This table gathers calculated volume per atom and density for 19 crystals of space group P31m. The calculations were done in UPET 0.3.1 with PET-MAD-S 1.6.

| crystal | volume per atom (Å³) | density (g/cm³) |
|---|---|---|
| Pt6Si2Ge | 15.2 | 15.8 |
| TiMoC | 12.6 | 6.8 |
| YSc3Ga3In2N9 | 11.3 | 6.5 |
| Cd3Hg3TeSe2S3 | 28.5 | 6.4 |
| Al2In3BN6 | 12.0 | 5.7 |
| AlGa5N6 | 11.2 | 5.7 |
| Al3Tl3SbAs2P3 | 26.2 | 5.6 |
| Ga5InAs6 | 23.7 | 5.3 |
| AlIn2B3N6 | 9.7 | 5.3 |
| Zn6Te3SeS2 | 24.5 | 5.2 |
| Ga6Sb3AsP2 | 24.9 | 5.1 |
| GaIn2B3P3N3 | 13.1 | 4.9 |
| Al2Ga3InAs6 | 23.7 | 4.8 |
| Sc3Al3Ga5BN12 | 11.3 | 4.5 |
| Zn6As3BrCl2 | 24.8 | 4.3 |
| Si2GeSn | 24.2 | 4.2 |
| Al9Ga2InN12 | 11.0 | 4.2 |
| AlB5N6 | 6.6 | 3.5 |
| Mg3SeS2 | 23.9 | 2.5 |

- For these crystals, the volume per atom and the density seem to vary independently of each other.
- Dividing the mean atomic mass, in u, by the volume per atom, in Å³, and multiplying by 1.6605 gives the density in g/cm³.
- The highest density belongs to Pt6Si2Ge (15.8 g/cm³). The lowest density belongs to Mg3SeS2 (2.5 g/cm³).